For 12 crystals that contain nitrogen I ran G0W0@PBEsol calculations in VASP 6.6.1. The table gives the resulting band gaps. All structures had been relaxed with PBEsol first. The mean atomic mass is not computed. I derived it from the formula.

\begin{tabular}{lrr}
\hline
crystal & mean atomic mass (u) & band gap (eV) \\
\hline
GaInN2 (R3m) & 53.1 & 0.87 \\
WN2 (P6\_3/mmc) & 70.6 & 1.68 \\
LaTaN2O (Fmmm) & 72.8 & 1.42 \\
SrMg2N2 (P-3m1) & 32.8 & 2.81 \\
ZrHfN2F2 (P-4m2) & 56.0 & 4.81 \\
GaAl3N4 (P3m1) & 25.8 & 4.84 \\
NaNO3 (R-3c) & 17.0 & 7.15 \\
Li2ZrN2 (P-3m1) & 26.6 & 2.64 \\
LiPN2 (I-42d) & 16.5 & 5.35 \\
Sc3Al2GaN6 (Cm) & 28.5 & 3.90 \\
AlN (wurtzite) & 20.5 & 5.76 \\
Li2SnN2 (P-3m1) & 32.1 & 2.97 \\
\hline
\end{tabular}

Of all entries, NaNO3 has the largest band gap (7.15 eV) and GaInN2 the smallest (0.87 eV). Where the band gap is larger, the mean atomic mass is mostly lower. One exception: ZrHfN2F2 has a larger band gap than Li2ZrN2, 4.81 eV against 2.64 eV, but its mean atomic mass is higher, 56.0 u against 26.6 u. I also find WN2 and GaInN2 out of line. With 1.68 eV for WN2 and 0.87 eV for GaInN2, WN2 has the larger band gap. Its mean atomic mass, 70.6 u, is still higher than that of GaInN2, 53.1 u. The band gap hardly differs between ZrHfN2F2 (4.81 eV) and GaAl3N4 (4.84 eV). The mean atomic mass does: 56.0 u against 25.8 u.